Calculated mean nearest-neighbour distance and density for crystals that contain silicon

Calculated mean nearest-neighbour distance and density are given for 17 crystals that contain silicon. The calculations were done with PBEsol in Quantum ESPRESSO 7.5. No calculation gives the mean atomic mass. It is read from the formula.

```
crystal             mean nearest-neighbour distance (Å)  density (g/cm³)  mean atomic mass (u)
Si2C3 (Imma)                                     1.6852            3.300                 18.44
ZrSi2O6 (C2)                                     1.6575            2.889                 27.04
ZrHfSi2O8 (Amm2)                                 1.8600            5.593                 37.82
Si3Ge (Cm)                                       2.3503            3.038                 39.22
CrSi (P2_13)                                     2.2852            5.654                 40.04
WSi2C3 (P3m1)                                    1.9169            6.888                 46.01
Ti2TaNbSi8 (Amm2)                                2.5011            5.774                 49.52
SiGePb2O8 (P3m1)                                 1.8002            3.616                 53.59
Co4SiGe (Pmn2_1)                                 2.3067            8.754                 56.07
Si5GeSn2 (Cmm2)                                  2.4395            3.968                 56.31
Si9Sn5 (R3m)                                     2.4755            4.040                 60.45
TiTa2Si6 (C222)                                  2.5528            7.552                 64.25
SiGe5 (I-4m2)                                    2.4291            4.865                 65.21
TiIrSi2 (P2_1/m)                                 2.4257            8.829                 74.06
Zr6SiSnB (P-6)                                   2.6934            6.768                 78.33
Hf5TiSi4 (P4/m)                                  2.5832           10.150                105.27
CuAu3Pd2Si3Sb (Pm)                               2.5453           10.722                107.33
```

Of all entries, the density of CuAu3Pd2Si3Sb is highest (10.722 g/cm³). That of ZrSi2O6 is lowest (2.889 g/cm³). The density and the mean atomic mass tend to rise together. A higher density is mostly found with a higher mean atomic mass. Against this tendency, the mean atomic mass of WSi2C3 (46.01 u) is lower than that of Si9Sn5 (60.45 u), although WSi2C3 has a higher density (6.888 g/cm³ against 4.040 g/cm³). Heavier atoms are found in Si9Sn5 than in WSi2C3. Even so, Si9Sn5 is less dense. Density is the mean atomic mass divided by the volume per atom, and the volume per atom of Si9Sn5 is 24.847 Å³, against 11.091 Å³ for WSi2C3. The larger volume is the reason. The tendency is likewise broken by ZrHfSi2O8 and SiGePb2O8. For ZrHfSi2O8, a density of 5.593 g/cm³ is obtained. For SiGePb2O8, 3.616 g/cm³ is obtained. So ZrHfSi2O8 has the higher density. Its mean atomic mass of 37.82 u is still lower than that of SiGePb2O8 (53.59 u). In SiGePb2O8, the atoms are heavier on average than in ZrHfSi2O8. They also take up more room, with 24.610 Å³ per atom against 11.230 Å³. Because density is mean atomic mass divided by volume per atom, this larger volume makes SiGePb2O8 the less dense of the two. The crystals that contain titanium number 4. A mean density of 8.076 g/cm³ is found for them, against 5.392 g/cm³ for the rest.